The density, Fermi velocity, lattice parameter a and density of states near the Fermi level of 9 crystals of the CsCl type were computed at the PBE+rVV10L level with VASP. The table below gives the results.

| crystal | density (g/cm³) | mean Fermi velocity (×10⁵ m/s) | a (Å) | DOS within 0.2 eV of the Fermi level (states/eV per atom) |
|---|---|---|---|---|
| FeCo | 8.39 | 3.85 | 2.8317 | 0.7 |
| LaZn | 6.50 | 4.03 | 3.7365 | 1.1 |
| NbAg | 9.33 | 3.55 | 3.2936 | 0.9 |
| GaNi | 8.69 | 6.85 | 2.9064 | 0.4 |
| LaHg | 9.60 | 3.30 | 3.8869 | 1.4 |
| NiGe | 8.38 | 6.35 | 2.9629 | 0.5 |
| WMo | 14.64 | 6.27 | 3.1657 | 0.5 |
| ScCd | 5.98 | 3.29 | 3.5228 | 1.1 |
| AuPt | 19.67 | 4.33 | 3.2108 | 0.7 |

Crystals with a larger lattice parameter a mostly had a higher density of states near the Fermi level as well. NiGe (lattice parameter a 2.9629 Å, density of states near the Fermi level 0.5 states/eV per atom) and FeCo (lattice parameter a 2.8317 Å, density of states near the Fermi level 0.7 states/eV per atom) did not fit: the crystal with the larger lattice parameter a had the lower density of states near the Fermi level. Across the table, the lattice parameter a ranged from 2.8317 Å for FeCo to 3.8869 Å for LaHg.